The table below lists the density of states at the Fermi level, mean nearest-neighbour distance and formation energy of 8 crystals that contain silicon, calculated with PBEsol in the unnamed plane-wave code.

| crystal | structure | DOS at the Fermi level (states/eV per atom) | mean nearest-neighbour distance (Å) | formation energy (eV/atom) |
|---|---|---|---|---|
| Pt2SiGe | Pmn2_1 | 0.224 | 2.46 | -0.617 |
| Ni2SiGe | Pmc2_1 | 0.281 | 2.29 | -0.464 |
| RuSi2 | fluorite | 0.834 | 2.44 | -0.300 |
| CoCuSi4 | R-3m | 0.262 | 2.31 | -0.258 |
| NbSi4C5 | I-4m2 | 0.262 | 1.91 | -0.044 |
| SiGe2Pb | P3m1 | 0.148 | 2.49 | 0.270 |
| Si9Pb | C2 | 0.336 | 2.51 | 0.280 |
| Hf2Si3Ge5 | I-4m2 | 0.300 | 2.45 | 0.331 |

Within this table, knowing the formation energy of a crystal tells one little about its density of states at the Fermi level. SiGe2Pb shows the lowest density of states at the Fermi level (0.148 states/eV per atom), and RuSi2 the highest (0.834 states/eV per atom). The 4 crystals that contain germanium have a mean density of states at the Fermi level of 0.238 states/eV per atom, against 0.423 states/eV per atom for the others.